## Table of defect formation energy, maximum gap near the Fermi level and maximum atomic spin moment for point defects in crystals that contain magnesium

Here are 10 point defects in crystals that contain magnesium with their defect formation energy, maximum gap near the Fermi level and maximum atomic spin moment. The values come from PBE calculations run in VASP 6.6.1.

| crystal | crystal structure | defect | defect formation energy (eV) | max. gap near the Fermi level (eV) | max. spin moment of an atom (μB) |
|---|---|---|---|---|---|
| MgTi2O5 | Cmcm | Mg vacancy, cell of 47 atoms | 8.92 | 2.659 | 0.21 |
| Mg3Zn2CdO6 | P3m1 | Mg vacancy (site 1 of 3), cell of 35 atoms | 8.34 | 0.809 | 0.36 |
| MgSiO3 | R32 | Mg vacancy, cell of 39 atoms | 7.57 | 4.468 | 0.31 |
| MgF2 | rutile | F vacancy, +1.5% biaxial strain in the (001) plane, cell of 23 atoms | 6.79 | 4.716 | 0.04 |
| Mg2SiGeO6 | R3 | Mg-on-Si antisite, cell of 40 atoms | 5.45 | 4.339 | 0.17 |
| MgCdSn2O6 | R3 | Cd vacancy, cell of 39 atoms | 5.36 | 1.724 | 0.28 |
| Mg2SiSnN4 | I-4 | Mg vacancy (site 1 of 2), cell of 31 atoms | 5.30 | 0.833 | 0.33 |
| MgZnO2 | R-3m | Zn vacancy, cell of 27 atoms | 4.62 | 2.697 | 0.14 |
| MgCoO2 | Pmn2_1 | Co-on-Mg antisite, cell of 32 atoms | 3.97 | 0.331 | 2.53 |
| Mg2SiGeN4 | Pc | N vacancy (site 4 of 4), cell of 31 atoms | 3.89 | 1.737 | 0.14 |

The largest maximum gap near the Fermi level belongs to the F vacancy in MgF2 (4.716 eV), the smallest to the Co-on-Mg antisite in MgCoO2 (0.331 eV). Crystals with a larger maximum atomic spin moment mostly have a smaller maximum gap near the Fermi level, though not in every case. The Mg vacancy in MgSiO3 and the N vacancy in Mg2SiGeN4 go against this. The Mg vacancy in MgSiO3 has the larger maximum atomic spin moment of the two (0.31 μB against 0.14 μB), yet its maximum gap near the Fermi level is larger: 4.468 eV against 1.737 eV.

For the defect energies, atoms are exchanged with the pure elements, and the defects carry no charge.